Calculated band gap, density and mean nearest-neighbour distance across crystals of space group R3m that contain oxygen

Calculations with PBEsol in VASP supply the band gap, density and mean nearest-neighbour distance of 15 crystals of space group R3m that contain oxygen, which the following table sets side by side. The mean atomic mass is simple arithmetic on the formula, not an output of the calculations.

\begin{tabular}{lrrrr}
\hline
crystal & mean atomic mass (u) & band gap (eV) & density (g/cm³) & mean nearest-neighbour distance (Å) \\
\hline
LiHO & 8.0 & 4.726 & 1.766 & 1.302 \\
AlHO2 & 15.0 & 5.803 & 3.209 & 1.361 \\
Mg3ScGaO6 & 25.8 & 2.697 & 3.721 & 1.967 \\
Sc2CuO4 & 31.1 & 0.000 & 4.368 & 1.994 \\
CaGeCO & 35.2 & 0.000 & 3.519 & 2.037 \\
KAsCO & 35.5 & 2.769 & 2.140 & 1.762 \\
Zn2Al2CdO6 & 35.7 & 0.641 & 5.336 & 1.948 \\
SrGeCO & 47.1 & 0.000 & 4.286 & 2.090 \\
BaGeCO & 59.5 & 0.000 & 5.033 & 2.146 \\
SrHfO3 & 62.8 & 3.715 & 7.586 & 2.187 \\
LaYCO & 64.0 & 0.000 & 6.363 & 2.492 \\
MgHgO2 & 64.2 & 0.000 & 7.421 & 2.028 \\
ScAgPt3O8 & 66.6 & 1.133 & 8.927 & 2.045 \\
HfTiPb2O6 & 73.7 & 2.514 & 9.335 & 2.061 \\
LaLuCO & 85.5 & 0.000 & 8.857 & 2.453 \\
\hline
\end{tabular}

Where the mean nearest-neighbour distance is larger, the mean atomic mass tends to be higher too. The trend does not hold for SrGeCO and MgHgO2. The mean nearest-neighbour distance of SrGeCO (2.090 Å) exceeds that of MgHgO2 (2.028 Å), while the mean atomic mass of SrGeCO (47.1 u) is lower than the 64.2 u of MgHgO2.

Another exception involves BaGeCO and ScAgPt3O8. The mean nearest-neighbour distance of BaGeCO is larger, at 2.146 Å compared with 2.045 Å, but its mean atomic mass is lower: 59.5 u versus 66.6 u. The mean nearest-neighbour distance barely separates Sc2CuO4 (1.994 Å) from MgHgO2 (2.028 Å). The mean atomic mass does, with 31.1 u against 64.2 u. The mean nearest-neighbour distance climbs steadily down the group, as the series CaGeCO 2.037 Å, SrGeCO 2.090 Å, BaGeCO 2.146 Å shows. PBEsol tends to give band gaps that are smaller than the measured values.